Calculated density, bulk modulus, volume per atom and shear modulus of crystals that contain niobium

What follows are 11 crystals that contain niobium with their density, bulk modulus, volume per atom and shear modulus. Every value comes from our own PET-MAD-S 1.6 calculations in UPET 0.3.1.

```
crystal    structure  density (g/cm³)  bulk modulus (GPa)  volume per atom (Å³)  shear modulus (GPa)
Ca4NbBiS8       C2/m             3.37                  46                25.296                   21
Nb6AlAu         Pm-3             9.18                 145                17.674                   49
TaNbAsP           Cm             9.46                 163                16.662                  100
TaNb6P7        P-6m2             7.11                 170                15.932                  112
Nb2WMo3         P3m1            11.03                 171                16.493                   78
NbAgRu2      Heusler            11.10                 210                15.074                   60
TaNbN             P1            11.88                 230                13.416                   99
Ta5NbC3           Cm            13.75                 246                13.870                  111
Ta3NbN5           Cm            11.59                 265                11.239                  127
Ti2TaNbN4       P2/m             8.76                 265                10.089                  127
Nb2V2CN3        P3m1             7.19                 287                 9.871                  206
```

Where the volume per atom is larger, the shear modulus is usually lower. For TaNbAsP and NbAgRu2 the rule breaks down. The volume per atom is 16.662 Å³ for TaNbAsP and 15.074 Å³ for NbAgRu2, while the shear modulus is 100 GPa for TaNbAsP and 60 GPa for NbAgRu2, so the shear modulus of TaNbAsP is higher. TaNb6P7 and TaNbN are another exception: TaNb6P7 has the larger volume per atom (15.932 Å³ against 13.416 Å³), yet its shear modulus is higher (112 GPa against 99 GPa). Averaged over the 4 crystals that contain nitrogen, the shear modulus is 140 GPa, compared with 76 GPa for the remaining ones.